### Data set of formation energy and band gap for crystals that contain tin

The formation energy and band gap given here for 10 crystals that contain tin were obtained by calculation, using rVV10 as implemented in the unnamed code.

\begin{tabular}{lrrr}
\hline
crystal & structure & formation energy (eV/atom) & band gap (eV) \\
\hline
Si3Ge2Sn3C4 & P3m1 & 0.4735 & 0.0 \\
Sn4TeS7 & P3m1 & -0.4226 & 0.6 \\
ZrSnTe4 & P2/m & -0.4319 & 0.0 \\
ZrSn3Se8 & P2/m & -0.5254 & 0.0 \\
VSnS4 & P-3m1 & -0.6567 & 0.0 \\
Hf2Sn2SeS7 & P3m1 & -1.0627 & 0.6 \\
Zr2Sn2SeS7 & P3m1 & -1.0688 & 0.6 \\
Zn3Sn5O8 & P4mm & -1.3138 & 1.3 \\
MgZn2Sn5O8 & Pmm2 & -1.4757 & 1.4 \\
Mg2ZnSn5O8 & Pmm2 & -1.6359 & 1.3 \\
\hline
\end{tabular}

Si3Ge2Sn3C4 has the highest formation energy in this set, 0.4735 eV/atom, while Mg2ZnSn5O8 has the lowest, -1.6359 eV/atom. The formation energy and the band gap tend to run in opposite directions here: a higher formation energy usually comes with a smaller band gap. Sn4TeS7 and VSnS4 go against this tendency. The formation energy of Sn4TeS7 (-0.4226 eV/atom) is higher than that of VSnS4 (-0.6567 eV/atom), yet its band gap (0.6 eV) is larger than the band gap of VSnS4 (0.0 eV).